Volume per atom, density of states near the Fermi level and band gap of crystals that contain tin

We calculate the volume per atom, density of states near the Fermi level and band gap of 14 crystals that contain tin. We use PBEsol and run the calculations in ABINIT. The table below shows the results. No calculation gives the mean atomic mass. We take it from the formula.

| crystal | volume per atom (Å³) | mean atomic mass (u) | DOS within 0.2 eV of the Fermi level (states/eV per atom) | band gap (eV) |
|---|---|---|---|---|
| Mg3SnO4 (Pm-3m) | 11.7 | 32 | 0.07 | 0.00 |
| InCdAu2Sn (P-6m2) | 22.5 | 148 | 0.35 | 0.00 |
| SnC7 (P3m1) | 7.8 | 25 | 0.14 | 0.00 |
| Ag2PdSn (Heusler) | 17.3 | 110 | 0.35 | 0.00 |
| CuAg2Sn (Heusler) | 17.0 | 99 | 0.22 | 0.00 |
| PtSn2 (fluorite) | 22.4 | 144 | 0.34 | 0.00 |
| Au2PdSn (P-6m2) | 20.3 | 155 | 0.48 | 0.00 |
| MgInAu2Sn (P-6m2) | 22.0 | 130 | 0.35 | 0.00 |
| SiSnS (P4/nmm) | 20.0 | 60 | 0.26 | 0.00 |
| AuSn2 (R-3m) | 24.7 | 145 | 0.44 | 0.00 |
| LuAuSn (half-Heusler) | 23.6 | 164 | 0.08 | 0.00 |
| Au2SnBi (P-6m2) | 24.0 | 180 | 0.45 | 0.00 |
| SnP (I4mm) | 21.7 | 75 | 0.25 | 0.00 |
| SnSb (rock salt) | 28.2 | 120 | 0.44 | 0.00 |

As a rule, a larger volume per atom comes with a higher mean atomic mass. The rule is a tendency, not a law. Au2PdSn has a volume per atom of 20.3 Å³ and a mean atomic mass of 155 u. SnSb has a larger volume per atom, 28.2 Å³. Its mean atomic mass, 120 u, is nonetheless lower. This pair goes against the trend. The volume per atom of Au2PdSn is 20.3 Å³. The volume per atom of SiSnS is 20.0 Å³, nearly the same. Yet the mean atomic mass is 155 u for Au2PdSn and 60 u for SiSnS.